### Results for point defects in crystals that contain aluminium: maximum gap near the Fermi level, distance to the site's neighbours and change in volume per atom

The table lists 13 point defects in crystals that contain aluminium with their maximum gap near the Fermi level, distance to the site's neighbours and change in volume per atom. All values were calculated with PBEsol in VASP.

| crystal | crystal structure | defect | max. gap near the Fermi level (eV) | mean distance to neighbours (Å) | change in volume (%) |
|---|---|---|---|---|---|
| Al3GaO6 | R3 | 16.7% Zr | 2.882 | 2.16 | 9.622 |
| HgAl2Se4 | C2 | 25% Sn, +3% biaxial strain in the (110) plane | 0.573 | 2.70 | 2.409 |
| GaAlN2 | P-4m2 | 25% O | 1.565 | 1.94 | 2.397 |
| Al4GaInN6 | P3m1 | C-doped, cell of 36 atoms | 1.395 | 1.97 | 0.921 |
| InAlSb2 | P-4m2 | 25% Cd, −2.25% biaxial strain in the (001) plane | 0.364 | 2.75 | 0.272 |
| Al5InSb6 | Pm | 16.7% Sn | 0.473 | 2.70 | 0.130 |
| Al2Ga3As4P | R3m | 6.25% S | 0.538 | 2.46 | −0.266 |
| AlGaInP3 | P3m1 | Si-doped, cell of 36 atoms | 0.955 | 2.31 | −0.327 |
| Al2Ga3InN6 | P-4m2 | Zn-doped, cell of 48 atoms | 1.499 | 2.02 | −1.150 |
| Al2In3AsP4 | Cm | Zn-doped, cell of 30 atoms | 1.137 | 2.39 | −1.717 |
| Al3InSb4 | P-43m | P-doped, cell of 32 atoms | 0.814 | 2.47 | −2.160 |
| ZnAl4SnO8 | C2/m | 12.5% N | 1.710 | 1.92 | −2.244 |
| AlAs | zinc blende | C-doped, cell of 32 atoms | 1.145 | 1.99 | −4.121 |

Al3GaO6 with 16.7% Zr has the largest change in volume per atom in the table, 9.622 %. C-doped AlAs has the smallest, −4.121 %. In this table, the change in volume per atom and the distance to the site's neighbours show no clear relation. Of the crystals in the table, 3 contain arsenic. They average −2.035 % in change in volume per atom. The remaining crystals average 0.987 %. With almost equal changes in volume per atom (2.409 % and 2.397 %), HgAl2Se4 with 25% Sn and GaAlN2 with 25% O still differ clearly in distance to the site's neighbours: 2.70 Å against 1.94 Å.